# A table of density of states near the Fermi level and defect formation energy for point defects in crystals that contain tin

I calculated the density of states near the Fermi level and defect formation energy of 11 point defects in crystals that contain tin with PBE, using VASP, and the values are collected below.

```
crystal    crystal structure                                       defect  DOS within 0.4 eV of the Fermi level (states/eV per atom)  defect formation energy (eV)
MnCoNiSn               F-43m          Ni-on-Mn antisite, cell of 32 atoms                                                      0.740                           0.3
MgSnBi2                  R3m            Cu interstitial, cell of 29 atoms                                                      0.239                           0.3
LiRuSn4               I4/mcm          Li-on-Ru antisite, cell of 24 atoms                                                      0.354                           0.8
LuNi4Sn                F-43m          Lu-on-Ni antisite, cell of 24 atoms                                                      0.818                           1.2
Ni3Sn2PCl                R3m                 Cl vacancy, cell of 27 atoms                                                      0.545                           1.2
KInSn           half-Heusler           K-on-In antisite, cell of 24 atoms                                                      0.369                           1.3
Co3Ag3Sn2               R-3m                 Sn vacancy, cell of 31 atoms                                                      0.911                           1.9
Sn                   diamond                 Sn vacancy, cell of 31 atoms                                                      0.351                           1.9
Si2Ge5Sn                 R3m   Ge vacancy (site 4 of 5), cell of 31 atoms                                                      0.192                           2.4
Si4Ge3Sn                P3m1  Si vacancy (next to 4 Si), cell of 31 atoms                                                      0.152                           3.0
Ti2SnC              P6_3/mmc            Ti interstitial, cell of 33 atoms                                                      0.553                           5.7
```

Knowing the density of states near the Fermi level of a crystal here says little about its defect formation energy. The Cl vacancy in Ni3Sn2PCl and the Ti interstitial in Ti2SnC are almost equal in density of states near the Fermi level, at 0.545 states/eV per atom and 0.553 states/eV per atom. Their defect formation energies, 1.2 eV and 5.7 eV, are clearly apart. The defects are neutral, and their energies refer to atoms exchanged with the pure elements.